Calculations with PBE+U in VASP gave the maximum atomic spin moment, volume per atom and band gap on the k-point mesh of the 11 crystals that contain vanadium in this table. Gaps under 0.1 eV are given as zero.

| crystal | structure | max. spin moment of an atom (μB) | volume per atom (Å³) | gap on the k-point mesh (eV) |
|---|---|---|---|---|
| KSrVO4 | P2_12_12_1 | 0.0 | 16.20 | 3.9 |
| NaVB2O6 | Pmn2_1 | 0.0 | 13.64 | 2.3 |
| VTl2CuO4 | P2_1 | 0.0 | 19.75 | 2.2 |
| CsBaVF7 | Cmcm | 1.0 | 19.52 | 2.1 |
| NaVGe2O6 | C2/c | 1.9 | 12.21 | 2.0 |
| Na2VFeO4 | C2 | 4.3 | 11.06 | 1.6 |
| VCoO3F | Cmc2_1 | 3.0 | 11.10 | 1.1 |
| LaVSn2O7 | Cmme | 1.9 | 13.44 | 1.0 |
| V2RhSbO6 | P1 | 1.9 | 11.80 | 1.0 |
| VCu4O4 | P-1 | 1.1 | 12.78 | 0.8 |
| Mg2VMnF10 | P2_1/c | 3.8 | 13.01 | 0.7 |

Where the volume per atom is larger, the maximum atomic spin moment tends to be smaller. Compare Mg2VMnF10 and V2RhSbO6: Mg2VMnF10 has the larger volume per atom (13.01 Å³, 11.80 Å³), but the larger maximum atomic spin moment (3.8 μB, 1.9 μB).